The table lists the effective hole mass, band gap and Poisson's ratio of 8 crystals of space group Pm-3m, calculated with PBEsol in Quantum ESPRESSO 7.5. Unlike the other columns, the mean atomic mass requires no calculation beyond the formula.

| crystal | hole mass (mₑ) | band gap (eV) | mean atomic mass (u) | Poisson's ratio |
|---|---|---|---|---|
| Cs3KH4 | 0.6 | 1.3 | 55.23 | 0.21 |
| KNa3I4 | 0.8 | 3.4 | 76.96 | 0.28 |
| ScAl3N4 | 0.4 | 2.0 | 22.74 | 0.18 |
| Ba4Se3O | 1.2 | 1.3 | 100.28 | 0.26 |
| Sr4Se3S | 0.4 | 2.1 | 77.43 | 0.23 |
| Na4Br3Cl | 1.0 | 4.2 | 45.89 | 0.26 |
| Sr4SeS3 | 0.5 | 2.2 | 65.70 | 0.23 |
| K4BrF3 | 1.7 | 5.1 | 36.66 | 0.27 |

Ranking the crystals by Poisson's ratio and by effective hole mass gives broadly similar orders, with a higher Poisson's ratio usually meaning a larger effective hole mass. KNa3I4 departs from this tendency: its Poisson's ratio is higher than that of Ba4Se3O (0.28 against 0.26), yet its effective hole mass is smaller (0.8 mₑ against 1.2 mₑ). ScAl3N4 marks the lower end of the Poisson's ratio values with 0.18, and KNa3I4 the upper end with 0.28.